Films that contain antimony: work function and density of states near the Fermi level

The table below contains 10 films that contain antimony. For each of them it gives the work function and density of states near the Fermi level, which were calculated with LDA using VASP. All crystal structures in this set come from an earlier relaxation with r2SCAN.

<table>
<tr><th>crystal</th><th>crystal structure</th><th>film</th><th>work function (eV)</th><th>DOS within 0.2 eV of the Fermi level (states/eV per atom)</th></tr>
<tr><td>Sc2Sb(101)</td><td>P4/nmm</td><td>14.7 Å</td><td>2.94</td><td>1.33</td></tr>
<tr><td>YScSb(100)</td><td>P4/nmm</td><td>8.6 Å</td><td>3.66</td><td>1.26</td></tr>
<tr><td>ThSb(001)</td><td>rock salt</td><td>18.9 Å</td><td>3.72</td><td>0.82</td></tr>
<tr><td>SrCu2Sb2(100)</td><td>P4/nmm</td><td>11.3 Å</td><td>4.16</td><td>0.32</td></tr>
<tr><td>LaPd2Sb2(100)</td><td>P4/nmm</td><td>4.6 Å</td><td>4.50</td><td>0.59</td></tr>
<tr><td>NiSb2(010)</td><td>Pnnm</td><td>15.7 Å</td><td>4.69</td><td>0.49</td></tr>
<tr><td>MnRhSb(110)</td><td>half-Heusler</td><td>10.6 Å</td><td>4.69</td><td>0.71</td></tr>
<tr><td>InNiPdSb(100)</td><td>Pmn2_1</td><td>7.3 Å</td><td>4.74</td><td>0.44</td></tr>
<tr><td>NiCuSb2(11-20)</td><td>P-3m1</td><td>8.1 Å</td><td>4.78</td><td>0.44</td></tr>
<tr><td>Sb3Te2(11-20)</td><td>R-3m</td><td>10.5 Å</td><td>4.89</td><td>0.45</td></tr>
</table>

Sc2Sb(101) has the highest density of states near the Fermi level in this set, 1.33 states/eV per atom, while SrCu2Sb2(100) has the lowest, 0.32 states/eV per atom. The work function and the density of states near the Fermi level tend to run in opposite directions here: a larger work function usually comes with a lower density of states near the Fermi level. Not every pair follows the trend. Sb3Te2(11-20), whose work function is larger than that of SrCu2Sb2(100) (4.89 eV versus 4.16 eV), has a density of states near the Fermi level of 0.45 states/eV per atom, which is higher than the 0.32 states/eV per atom found for SrCu2Sb2(100).